# Crystals that contain aluminium: density of states near the Fermi level, mean nearest-neighbour distance and maximum zone-centre phonon frequency without LO shift

For 13 crystals that contain aluminium, the following table gives the density of states near the Fermi level, mean nearest-neighbour distance and maximum zone-centre phonon frequency without LO shift as calculated with r2SCAN in the unnamed plane-wave code. The column for mean atomic mass comes from the formula alone and not from the calculations.

\begin{tabular}{lrrrrr}
\hline
crystal & structure & mean atomic mass (u) & DOS within 0.2 eV of the Fermi level (states/eV per atom) & mean nearest-neighbour distance (Å) & max. phonon at Γ, no LO shift (cm⁻¹) \\
\hline
ZnAl & R-3m & 46.18 & 0.29 & 2.73 & 289 \\
TiNb2Al & P4/mmm & 65.17 & 1.04 & 2.82 & 304 \\
LaAl3Pd & I4mm & 65.26 & 0.46 & 2.65 & 318 \\
Ta3Al5 & P4/mmm & 84.72 & 0.37 & 2.80 & 332 \\
Ti3Al2W3 & R32 & 93.64 & 1.02 & 2.57 & 341 \\
Al3Ir2 & P-3m1 & 93.08 & 0.50 & 2.50 & 369 \\
Al3Ru2 & P-3m1 & 56.62 & 0.35 & 2.50 & 371 \\
TaAl6W & P4/mmm & 65.84 & 0.40 & 2.70 & 379 \\
TiNbAl6 & Cmmm & 37.83 & 0.29 & 2.70 & 390 \\
AlP & NiAs type & 28.98 & 0.12 & 2.52 & 456 \\
AlInSbN & P3m1 & 69.39 & 0.19 & 2.16 & 675 \\
TiAl2Mo3C2 & P3m1 & 51.71 & 0.36 & 2.27 & 675 \\
NbAlN2 & P-3m1 & 36.98 & 0.24 & 2.09 & 719 \\
\hline
\end{tabular}

Crystals with a higher density of states near the Fermi level tend to have a higher mean atomic mass as well, though the relation is not strict. An exception is TiAl2Mo3C2: its density of states near the Fermi level of 0.36 states/eV per atom is higher than that of AlInSbN (0.19 states/eV per atom), while its mean atomic mass of 51.71 u is lower than that of AlInSbN (69.39 u).